For 9 crystals that contain lead, we collect here the formation energy and minimum direct gap as obtained from r2SCAN calculations carried out in the unnamed plane-wave code.

\begin{tabular}{lrr}
\hline
crystal & formation energy (eV/atom) & minimum direct gap (eV) \\
\hline
BaZr2PbO6 (Fm-3m) & -3.13 & 3.6 \\
HfAl2PbO6 (P4/mmm) & -2.73 & 3.5 \\
BaSrHfPbO6 (F-43m) & -2.75 & 3.1 \\
Ti3Pb2O8 (C2/m) & -2.71 & 2.2 \\
Li2PbSb2O7 (I4/mmm) & -1.67 & 1.9 \\
Cs2GePbBr6 (Fm-3m) & -1.46 & 1.4 \\
Si5PbC6 (P3m1) & 0.09 & 1.2 \\
SiGe2PbO8 (Pmmm) & -1.64 & 1.1 \\
SnPb6Te7 (R-3m) & -0.47 & 0.9 \\
\hline
\end{tabular}

Among these crystals, BaZr2PbO6 has the largest minimum direct gap, at 3.6 eV, while SnPb6Te7 has the smallest, at 0.9 eV. A larger minimum direct gap generally goes along with a lower formation energy in this set. Among the departures from this tendency is HfAl2PbO6. Its minimum direct gap of 3.5 eV exceeds the 3.1 eV of BaSrHfPbO6, whereas its formation energy (−2.73 eV/atom) is higher than the −2.75 eV/atom found for BaSrHfPbO6. If we separate the 6 crystals that contain oxygen from the rest, their mean minimum direct gap is 2.6 eV, against 1.2 eV for the others.